Here are 18 sheets that contain antimony, each with its minimum direct gap and layer spacing as calculated with PBE+D3(BJ) in the unnamed code.

```
crystal                       form  minimum direct gap (eV)  layer spacing (Å)
Sb2Se3                    2 layers                    0.896              5.963
BiSb3Te5S                 2 layers                    0.444              6.150
MgSbSe3                   3 layers                    1.081              6.749
BiSbS2I2                  2 layers                    1.538              8.429
Sb4Te2SeS3                3 layers                    0.209              9.498
Sb2TeSeS                  2 layers                    0.614              9.538
Sb4Se3S3                  3 layers                    0.267              9.538
Sb4Te3Se3                 3 layers                    0.235              9.728
Bi3SbTe3Se3               2 layers                    0.490              9.820
BiSb3Te4Se2               2 layers                    0.477              9.894
Bi2Sb4Te7Se2              2 layers                    0.466              9.977
Sb2Te3                    3 layers                    0.274             10.007
Bi2Sb2Te5S                3 layers                    0.326             10.016
ScSbTe3                   2 layers                    0.734             10.086
InBi4SbTe9                2 layers                    0.544             10.087
Bi3SbTe5Se                3 layers                    0.332             10.088
Bi3SbTe6                  2 layers                    0.543             10.144
BiSbSe3       parallel, Se over Se                    0.656             10.459
```

- By minimum direct gap, BiSbS2I2 comes out on top with 1.538 eV and Sb4Te2SeS3 at the bottom with 0.209 eV.
- The layer spacing and the minimum direct gap show no clear relation in this table.
- The mean minimum direct gap is 0.438 eV among the 13 crystals that contain tellurium and 0.888 eV among the others.